# Arsenic-doped crystals: substitution energy and distance to the site's neighbours

Below, substitution energy and distance to the site's neighbours for 19 arsenic-doped crystals. All of it was calculated in SevenNet at the SevenNet-0 level.

| crystal | crystal structure | defect | substitution energy (eV) | mean distance to neighbours (Å) |
|---|---|---|---|---|
| AlGaIn5N7 | R3m | As-doped, cell of 42 atoms | 1.688 | 2.5638 |
| ZrGeO4 | F222 | As-doped, +1.5% biaxial strain in the (110) plane, cell of 30 atoms | 5.417 | 2.5617 |
| Si7Ge | P-42m | As-doped, −2.25% biaxial strain in the (001) plane, cell of 32 atoms | -0.263 | 2.4136 |
| Mg7ZnO8 | P2/m | As-doped, cell of 32 atoms | 10.094 | 2.4626 |
| Mo3Sb7 | Im-3m | As-doped, cell of 40 atoms | -0.274 | 2.8640 |
| Si5Ge3 | P3m1 | As-doped, cell of 32 atoms | -0.108 | 2.4420 |
| Si7C | R3 | As-doped, cell of 32 atoms | 0.204 | 2.0066 |
| ZrSn3S8 | R-3m | As-doped, cell of 24 atoms | 0.974 | 2.6674 |
| SiGe5 | P3m1 | As-doped, cell of 36 atoms | 0.121 | 2.5314 |
| TiO2 | I4_1/amd | As-doped, cell of 30 atoms | 7.089 | 2.4779 |
| Ta2Si | I4/mcm | As-doped, cell of 24 atoms | 0.551 | 2.6767 |
| Si3C | P3m1 | As-doped, cell of 36 atoms | 0.212 | 2.0166 |
| CdO | rock salt | As-doped, cell of 32 atoms | 3.364 | 2.5715 |
| Zr3TiTe8 | – | As-doped, sheet, cell of 36 atoms | 0.529 | 2.6237 |
| SiCO4 | I4_1md | As-doped, cell of 24 atoms | 5.458 | 1.7763 |
| PtGe2 | Pnnm | As-doped, cell of 24 atoms | -0.141 | 2.5547 |
| Si5C | P-6m2 | As-doped, cell of 36 atoms | -0.352 | 2.3955 |
| PtIrSi2 | P2_1/m | As-doped, cell of 32 atoms | 0.952 | 2.6475 |
| CdTe | Imm2 | As-doped, +1% biaxial strain in the (110) plane, cell of 32 atoms | 0.933 | 2.6169 |

Looking at distance to the site's neighbours, the range runs from 1.7763 Å for As-doped SiCO4 up to 2.8640 Å for As-doped Mo3Sb7. Sorting by substitution energy does not put the distance to the site's neighbours in any recognisable order. For the 4 crystals that contain carbon, the mean distance to the site's neighbours comes to 2.0488 Å. The others average 2.5784 Å.

We treat the defects as neutral, with energies for atoms exchanged with the pure elements.